Computed lattice parameter b and lattice parameter c for crystals of space group Pnnm

All values in the table were calculated with RPBE in VASP 6.6.1 and give the lattice parameter b and lattice parameter c of 10 crystals of space group Pnnm.

| crystal | b (Å) | c (Å) |
|---|---|---|
| CuAuSn2 | 7.4618 | 4.4354 |
| RuAs2 | 6.2751 | 3.0286 |
| CuAgSn2 | 7.4499 | 4.4347 |
| PtAs2 | 6.1074 | 3.9322 |
| CoAs2 | 5.9414 | 3.1406 |
| RuP2 | 5.9437 | 2.9133 |
| NiCuSn2 | 7.0927 | 4.0939 |
| CoCuSn2 | 7.1822 | 4.0191 |
| RuSb2 | 6.7819 | 3.2448 |
| CuPdSn2 | 7.1904 | 4.2097 |

The crystals with a larger lattice parameter c mostly also have a larger lattice parameter b. PtAs2 runs against this tendency: its lattice parameter c is larger than that of RuAs2 (3.9322 Å vs. 3.0286 Å), but its lattice parameter b is smaller (6.1074 Å vs. 6.2751 Å). The 5 crystals that contain tin have a mean lattice parameter b of 7.2754 Å, the others one of 6.2099 Å.